**Maximum shift of a host atom and outward shift of the neighbours of phosphorus vacancies**

The maximum shift of a host atom and outward shift of the neighbours of 8 phosphorus vacancies were calculated with PET-OMat-S in UPET 0.3.1 and are gathered in the table that follows.

```
crystal      crystal structure                                               defect  max. shift of a host atom (Å)  mean outward shift of neighbours (Å)
WP2                     Cmc2_1            P vacancy (5-fold site), cell of 35 atoms                            0.1                                 0.086
CaCo2P2                 I4/mmm                          P vacancy, cell of 24 atoms                            0.1                                 0.102
In5As2P3                  Imm2            P vacancy (site 2 of 2), cell of 29 atoms                            0.2                                -0.143
OsP2                      Pnnm                          P vacancy, cell of 23 atoms                            0.3                                 0.153
AlGa3InP5                  R3m            P vacancy (site 3 of 5), cell of 39 atoms                            0.4                                -0.080
ZnGeP2                   I-42d                          P vacancy, cell of 31 atoms                            0.4                                 0.017
Al3Ga3As4P2               P3m1  P vacancy (next to 1 Al and 3 Ga), cell of 35 atoms                            0.4                                -0.175
In4SbAsP2                  R3m            P vacancy (site 1 of 2), cell of 31 atoms                            1.0                                -0.206
```

Sorting the table by outward shift of the neighbours shows the maximum shift of a host atom changing in the opposite direction in most cases, if not in all. Not every pair follows it, however. For the P vacancy in OsP2 the outward shift of the neighbours is 0.153 Å and for the P vacancy in WP2 it is 0.086 Å, so the P vacancy in OsP2 has the larger outward shift of the neighbours, but its maximum shift of a host atom of 0.3 Å is larger than the 0.1 Å found for the P vacancy in WP2. A mean maximum shift of a host atom of 0.5 Å is found for the 3 crystals that contain indium, compared with 0.3 Å for all other entries.